# Minimum direct gaps for a set of crystals that contain oxygen

The minimum direct gaps listed here for 10 crystals that contain oxygen are calculated values. We obtained them with HSE06@PBE in GPAW 26.7.0. Before these calculations, all structures had been relaxed with PBE. The mean atomic mass is included for reference. It follows from the formula and involves no calculation of the crystal.

| crystal | minimum direct gap (eV) | mean atomic mass (u) |
|---|---|---|
| GeSnO4 (P2_12_12) | 2.6 | 42.6 |
| Ba2ClOF (Cmme) | 4.6 | 69.0 |
| Hf3SnO8 (C2/m) | 4.4 | 65.2 |
| LuBO3 (R-3c) | 7.2 | 46.8 |
| PbZrO3 (P4mm) | 3.7 | 69.3 |
| Hf2GeO6 (Immm) | 2.4 | 58.4 |
| In2O3 (Pbca) | 2.3 | 55.5 |
| Na2ZnGeO4 (C2/m) | 3.6 | 31.0 |
| ZrHf3O8 (P-4m2) | 6.4 | 62.9 |
| LiPbIO (C2/m) | 3.3 | 89.3 |

LuBO3 has the largest minimum direct gap in the table, at 7.2 eV. The smallest minimum direct gap belongs to In2O3, at 2.3 eV. Within this set, there is no clear link between mean atomic mass and minimum direct gap. If you separate the 3 crystals that contain germanium from the others, their mean minimum direct gap is 2.9 eV, against 4.6 eV for the remainder.

Calculations of this kind do not tell us whether all of these crystals can actually be made. Some of them exist only on paper.